Calculations with WC in SIESTA give the maximum atomic spin moment and gap between filled and empty levels of 8 point defects in crystals that contain nitrogen. The table collects the results. The geometries were not relaxed with the same method. They had been relaxed with PBEsol in advance.

```
crystal,crystal structure,defect,max. spin moment of an atom (μB),gap between filled and empty levels (eV)
Li12WMoN8,P-4m2,"N vacancy (next to 6 Li and 1 Mo), cell of 43 atoms",0.39,0.155
InAlN2,P3m1,"In vacancy, cell of 35 atoms",0.59,0.063
Si2N2O,Cmc2_1,"Si vacancy, cell of 29 atoms",0.76,0.139
YScIn2N4,Pmmm,"N interstitial, cell of 33 atoms",0.29,0.000
Al2PN,R3m,"P vacancy, cell of 27 atoms",0.39,0.000
Si3N4,P6_3/m,"C-doped, cell of 28 atoms",0.67,0.257
AlBN2,P-4m2,"Al vacancy, cell of 63 atoms",0.22,0.000
Li2SnN2,P-3m1,"N interstitial, cell of 31 atoms",0.40,0.034
```

Crystals with a larger maximum atomic spin moment tend to have a larger gap between filled and empty levels as well. The rule is not strict. Compare the In vacancy in InAlN2 and the N vacancy in Li12WMoN8. The maximum atomic spin moment of the In vacancy in InAlN2 is larger, at 0.59 μB against 0.39 μB. Yet its gap between filled and empty levels is smaller: 0.063 eV against 0.155 eV. Of all entries, the Si vacancy in Si2N2O has the largest maximum atomic spin moment (0.76 μB). At the other end stands the Al vacancy in AlBN2, with 0.22 μB.